Using the unnamed code with r2SCAN, we calculated the gap between filled and empty levels and change in volume per atom of 16 iron-doped crystals. The table summarizes the values.

```
crystal   crystal structure                      defect  gap between filled and empty levels (eV)  change in volume (%)
GeO2                 P3_121  Fe-doped, cell of 27 atoms                                       1.0                  1.52
Ni2SiO4              spinel  Fe-doped, cell of 28 atoms                                       0.5                  0.85
Al3BN4               Cmc2_1  Fe-doped, cell of 48 atoms                                       1.6                  0.41
MgAl2O4                Cmcm  Fe-doped, cell of 42 atoms                                       1.1                  0.40
InGaZnO4                R3m  Fe-doped, cell of 49 atoms                                       1.3                  0.26
Ga3AlN4                  Cm  Fe-doped, cell of 32 atoms                                       1.6                  0.24
SiC                  P6_3mc  Fe-doped, cell of 48 atoms                                       0.9                  0.17
GaN                wurtzite  Fe-doped, cell of 48 atoms                                       1.9                  0.17
Ba2CoO4                Pnma  Fe-doped, cell of 28 atoms                                       0.4                 −0.11
GaInP2               Pmn2_1  Fe-doped, cell of 32 atoms                                       0.5                 −0.16
Al2Ru                  Fddd  Fe-doped, cell of 48 atoms                                       0.2                 −0.48
BaTiO3             P6_3/mmc  Fe-doped, cell of 30 atoms                                       0.0                 −0.56
GaIn3Te4              I-42m  Fe-doped, cell of 32 atoms                                       0.1                 −0.65
CdTe               wurtzite  Fe-doped, cell of 36 atoms                                       0.0                 −1.18
ZnSnO3                  R-3  Fe-doped, cell of 40 atoms                                       0.0                 −1.52
Co3IrSi4                 R3  Fe-doped, cell of 32 atoms                                       0.0                 −1.58
```

The change in volume per atom ranges from −1.58 % for Fe-doped Co3IrSi4 to 1.52 % for Fe-doped GeO2. The gap between filled and empty levels and the change in volume per atom mostly move in the same direction. A crystal with a larger gap between filled and empty levels usually also has a larger change in volume per atom. Comparing Fe-doped GaN with Fe-doped Ni2SiO4 shows an exception. The gap between filled and empty levels of Fe-doped GaN is larger (1.9 eV against 0.5 eV), while its change in volume per atom is smaller (0.17 % against 0.85 %).